Values of density, volume per atom and formation energy for crystals that contain yttrium

The table lists the density, volume per atom and formation energy of 11 crystals that contain yttrium, calculated with SevenNet-0 in SevenNet. No calculation is needed for the mean atomic mass, which follows from the formula.

<table>
<tr><th>crystal</th><th>density (g/cm³)</th><th>volume per atom (Å³)</th><th>formation energy (eV/atom)</th><th>mean atomic mass (u)</th></tr>
<tr><td>La2YAl3O9 (P-3m1)</td><td>6.057</td><td>10.813</td><td>-3.299</td><td>39</td></tr>
<tr><td>YScAl2In4N8 (Fmm2)</td><td>6.492</td><td>12.135</td><td>-0.528</td><td>47</td></tr>
<tr><td>Y3Si5N9O (Pbcm)</td><td>4.170</td><td>12.150</td><td>-1.592</td><td>31</td></tr>
<tr><td>YScO3 (P2/m)</td><td>4.760</td><td>12.689</td><td>-3.477</td><td>36</td></tr>
<tr><td>Y7InO12 (Pm)</td><td>5.504</td><td>14.016</td><td>-3.248</td><td>46</td></tr>
<tr><td>LaYSc2O6 (P-3m1)</td><td>4.711</td><td>14.582</td><td>-3.537</td><td>41</td></tr>
<tr><td>YTaO4 (C2/m)</td><td>5.909</td><td>15.635</td><td>-3.240</td><td>56</td></tr>
<tr><td>YTlAgAuO4 (P-6m2)</td><td>8.018</td><td>17.140</td><td>-1.387</td><td>83</td></tr>
<tr><td>LiY3Ag2Pd2 (R-3m)</td><td>6.279</td><td>23.212</td><td>-0.308</td><td>88</td></tr>
<tr><td>YCd3 (Fm-3m)</td><td>7.580</td><td>23.338</td><td>-0.295</td><td>107</td></tr>
<tr><td>Y2Te2O (P-6m2)</td><td>5.337</td><td>27.939</td><td>-1.954</td><td>90</td></tr>
</table>

The volume per atom and the mean atomic mass tend to increase together across the table. An exception is Y3Si5N9O: its volume per atom is larger than that of La2YAl3O9 (12.150 Å³ against 10.813 Å³), yet its mean atomic mass is lower (31 u against 39 u). Also contrary to the tendency, YScO3 has a larger volume per atom than YScAl2In4N8, 12.689 Å³ compared with 12.135 Å³, while its mean atomic mass, at 36 u, is lower than the 47 u found for YScAl2In4N8. No crystal in the table exceeds the volume per atom of Y2Te2O (27.939 Å³), and none falls below that of La2YAl3O9 (10.813 Å³). The mean volume per atom is 13.135 Å³ for the 3 crystals that contain scandium and 18.030 Å³ for all others.